### Computed maximum atomic spin moment and maximum gap near the Fermi level for a set of point defects in crystals that contain oxygen

The following table gives 7 point defects in crystals that contain oxygen together with their maximum atomic spin moment and maximum gap near the Fermi level, as obtained from HSEsol calculations run in the unnamed plane-wave code. Keep in mind that a different method, r2SCAN, was used to relax the crystal structures before these calculations were done.

| crystal | crystal structure | defect | max. spin moment of an atom (μB) | max. gap near the Fermi level (eV) |
|---|---|---|---|---|
| LaYO3 | P-3m1 | Ba-doped, cell of 30 atoms | 0.20 | 4.688 |
| Sc2AlGaO6 | R3 | Zn-doped, cell of 40 atoms | 0.15 | 5.404 |
| MnHO2 | P2_1/c | N-doped, cell of 32 atoms | 3.30 | 1.943 |
| Sn2O3 | – | Sb-doped, sheet, cell of 30 atoms | 0.19 | 1.200 |
| ScFeBi2O6 | R3 | 4.17% Cl | 3.89 | 1.500 |
| La2O3 | Ia-3 | La vacancy (site 2 of 2), cell of 39 atoms | 0.26 | 4.520 |
| MgCdSn2O6 | R3 | Bi-doped, cell of 40 atoms | 0.15 | 1.397 |

We looked for a connection between maximum atomic spin moment and maximum gap near the Fermi level in these data but found none that is clear.